The volume per atom and maximum atomic spin moment given below for 9 crystals that contain tellurium were obtained from PBEsol calculations performed with VASP.

```
crystal        structure  volume per atom (Å³)  max. spin moment of an atom (μB)
Fe2TeC            Pmc2_1                 12.23                               0.6
FePdTe2Se2          P2/m                 20.86                               0.9
Fe2Te3             P-31c                 19.89                               2.1
Mn2FeTe3            R-3c                 18.98                               3.0
LiCrTe2            P-3m1                 22.16                               3.0
MgFeTe2             P3m1                 29.59                               3.2
MnCu4HgGe2Te8       Amm2                 27.43                               4.0
MnHgTe2              R3m                 32.21                               4.2
Mn6TeSe4S           P3m1                 24.65                               4.3
```

On the whole, the volume per atom tends to be larger where the maximum atomic spin moment is larger. The trend does not hold for Mn2FeTe3 and FePdTe2Se2. The maximum atomic spin moment is larger for Mn2FeTe3 (3.0 μB) than for FePdTe2Se2 (0.9 μB), but the volume per atom of Mn2FeTe3, 18.98 Å³, is smaller than the 20.86 Å³ of FePdTe2Se2. A comparison of Mn6TeSe4S with MgFeTe2 gives a further counter-example. Despite its larger maximum atomic spin moment (4.3 μB, against 3.2 μB for MgFeTe2), Mn6TeSe4S shows a volume per atom of 24.65 Å³, which is smaller than the value of 29.59 Å³ obtained for MgFeTe2. Averaged over the 4 crystals that contain manganese, the maximum atomic spin moment is 3.9 μB. For the other crystals the average is 2.0 μB. Across the table, the maximum atomic spin moment is largest for Mn6TeSe4S (4.3 μB) and smallest for Fe2TeC (0.6 μB).